The following table presents the formation energy and mean nearest-neighbour distance of 9 crystals that contain titanium, as calculated with r2SCAN+rVV10 using the unnamed plane-wave code.

```json
[
  {"crystal": "Ti2WSe6 (C2/m)", "formation energy (eV/atom)": -0.97, "mean nearest-neighbour distance (Å)": 2.535},
  {"crystal": "HfTiSn2O6 (Pmm2)", "formation energy (eV/atom)": -2.61, "mean nearest-neighbour distance (Å)": 1.993},
  {"crystal": "Mg4HfTiO8 (C2/m)", "formation energy (eV/atom)": -3.24, "mean nearest-neighbour distance (Å)": 1.983},
  {"crystal": "HfTiPb2O6 (P4/mmm)", "formation energy (eV/atom)": -2.67, "mean nearest-neighbour distance (Å)": 2.147},
  {"crystal": "CaTi2PbO6 (P4/mmm)", "formation energy (eV/atom)": -3.02, "mean nearest-neighbour distance (Å)": 2.089},
  {"crystal": "ZrTiCo2P2 (P-4m2)", "formation energy (eV/atom)": -1.01, "mean nearest-neighbour distance (Å)": 2.386},
  {"crystal": "Ti2WTe2Se2S2 (P3m1)", "formation energy (eV/atom)": -0.85, "mean nearest-neighbour distance (Å)": 2.566},
  {"crystal": "Ti2AlW (P4/mmm)", "formation energy (eV/atom)": -0.30, "mean nearest-neighbour distance (Å)": 2.731},
  {"crystal": "Ba2ZrTiO6 (P4mm)", "formation energy (eV/atom)": -3.58, "mean nearest-neighbour distance (Å)": 2.139}
]
```

The values of the formation energy span the interval between -3.58 eV/atom, found for Ba2ZrTiO6, and -0.30 eV/atom, found for Ti2AlW. As a rule, though with some deviations, the crystals whose formation energy is higher are also those whose mean nearest-neighbour distance is larger.

One deviation concerns HfTiSn2O6 and Ba2ZrTiO6. The formation energy is higher for HfTiSn2O6, at -2.61 eV/atom against -3.58 eV/atom, but the mean nearest-neighbour distance of HfTiSn2O6, 1.993 Å, is smaller than that of Ba2ZrTiO6, 2.139 Å. The 5 crystals that contain oxygen have a mean formation energy of -3.02 eV/atom, while the remaining crystals have a mean of -0.78 eV/atom.